### Calculated substitution energy and maximum gap near the Fermi level for point defects in crystals that contain bismuth

For 10 point defects in crystals that contain bismuth, we calculated the substitution energy and maximum gap near the Fermi level with r2SCAN+D3(BJ) in the unnamed plane-wave code, and the results are listed in the table.

```
crystal	crystal structure	defect	substitution energy (eV)	max. gap near the Fermi level (eV)
GeBiTe3	P-31m	Sb-doped, cell of 30 atoms	0.4	0.7
Bi3Te2S	P-3m1	P-doped, cell of 36 atoms	1.4	0.2
Bi3SbTe5Se	R3m	As-doped, cell of 40 atoms	1.2	0.5
Bi2Sb4Te9	Cm	As-doped, cell of 30 atoms	0.9	0.4
InBi3Se6	Cm	Ti-doped, cell of 30 atoms	-1.8	0.7
Bi3SbTe3Se3	Cm	Ti-doped, cell of 30 atoms	-1.4	0.4
Ti4Bi2O11	C2/m	Se-doped, cell of 34 atoms	5.3	2.3
Bi2TeI	R-3m	P-doped, cell of 32 atoms	1.0	0.5
Ag2BiO3	Pc	Hg-doped, cell of 24 atoms	0.1	0.7
SrBi2O6	P-31m	S-doped, cell of 27 atoms	1.9	1.1
```

Of all the crystals listed, Se-doped Ti4Bi2O11 has the largest maximum gap near the Fermi level (2.3 eV) and P-doped Bi3Te2S the smallest (0.2 eV). If you look for a link between substitution energy and maximum gap near the Fermi level in these data, you will not find a clear one. Averaged over the 3 crystals that contain oxygen, the maximum gap near the Fermi level is 1.4 eV, compared with 0.5 eV for the remaining ones.

The defects are neutral, and their energies are for atoms exchanged with the pure elements.